Table of maximum atomic spin moments for crystals of four elements

r2SCAN calculations in VASP gave the maximum atomic spin moments listed here for 9 crystals of four elements. The structures used here came from an earlier relaxation with rVV10. The mean atomic mass came from the formula, not from the calculations.

| crystal | mean atomic mass (u) | max. spin moment of an atom (μB) |
|---|---|---|
| Fe2P2Br3N3 (Cm) | 45.5 | 3.456 |
| Fe2As2Br3N3 (P1) | 54.3 | 3.483 |
| NbFeSe2S2 (P-6m2) | 61.8 | 2.468 |
| Cr2SiGeSe6 (R3) | 67.9 | 3.208 |
| VPtSe2S2 (C2/m) | 78.0 | 1.483 |
| ReWSeS3 (P3m1) | 90.9 | 0.839 |
| NbFeTe2Se2 (P-6m2) | 93.6 | 3.003 |
| Zr2MoSnTe8 (P2/m) | 118.2 | 1.369 |
| ReWTe2Se2 (P3m1) | 130.5 | 1.031 |

The largest maximum atomic spin moment was found for Fe2As2Br3N3, at 3.483 μB. The smallest maximum atomic spin moment was that of ReWSeS3, at 0.839 μB. In most pairs of crystals, the one with the larger maximum atomic spin moment had the lower mean atomic mass. Against this tendency, NbFeTe2Se2 had a larger maximum atomic spin moment than VPtSe2S2 (3.003 μB and 1.483 μB) but a higher mean atomic mass (93.6 u and 78.0 u). Averaged over the 4 crystals that contain iron, the maximum atomic spin moment was 3.103 μB. For the rest it was 1.586 μB. Calculations of this kind do not show whether all of these crystals can be made, and some of them exist only on paper.